Point defects in crystals that contain tellurium: outward shift of the neighbours and maximum gap near the Fermi level

We calculated outward shift of the neighbours and maximum gap near the Fermi level for 14 point defects in crystals that contain tellurium. The method was PBE. The program was VASP. The results are listed below.

```
crystal,crystal structure,defect,mean outward shift of neighbours (Å),max. gap near the Fermi level (eV)
Cd2TeSe,P-4m2,"Se vacancy, cell of 31 atoms",0.02,1.0
ZnHgTeS,R3m,"Hg vacancy, cell of 27 atoms",-0.12,0.3
Zn2Cd2Te3Se,Pmm2,"Te-on-Se antisite, cell of 32 atoms",0.13,0.7
BiSbTe2Se,–,"Se vacancy (next to 1 Bi and 2 Sb), sheet, cell of 19 atoms",0.00,0.5
Cd3Te2Se,P3m1,"Cd vacancy (next to 4 Te), cell of 23 atoms",-0.25,0.4
KLiTe,P4/nmm,"Te vacancy, −1% biaxial strain in the (001) plane, cell of 23 atoms",-0.01,1.3
CdPbTeSe,R3m,"Pb vacancy, −0.5% biaxial strain in the (0001) plane, cell of 27 atoms",0.10,0.6
Mg3MnTe4,P-4m2,"Mn vacancy, cell of 31 atoms",0.00,1.1
ZnCd2HgTe4,I-4,"Te-on-Hg antisite, cell of 40 atoms",0.17,0.4
Sc4Te3Se3,–,"Se-on-Te antisite (3-fold site), sheet, cell of 20 atoms",-0.05,0.8
WTe2,–,"W-on-Te antisite, sheet, cell of 36 atoms",0.22,0.8
Zn3Cd3TeS5,P3m1,"S vacancy (site 1 of 5), cell of 35 atoms",0.07,0.3
Pb2TeSe,Pm,"Pb vacancy (site 1 of 6), cell of 23 atoms",0.07,0.7
TeSe2,P4_32_12,"Te-on-Se antisite, cell of 24 atoms",0.06,0.5
```

No clear trend links maximum gap near the Fermi level and outward shift of the neighbours in these data. The outward shift of the neighbours ranges from -0.25 Å for the Cd vacancy in Cd3Te2Se to 0.22 Å for the W-on-Te antisite in WTe2.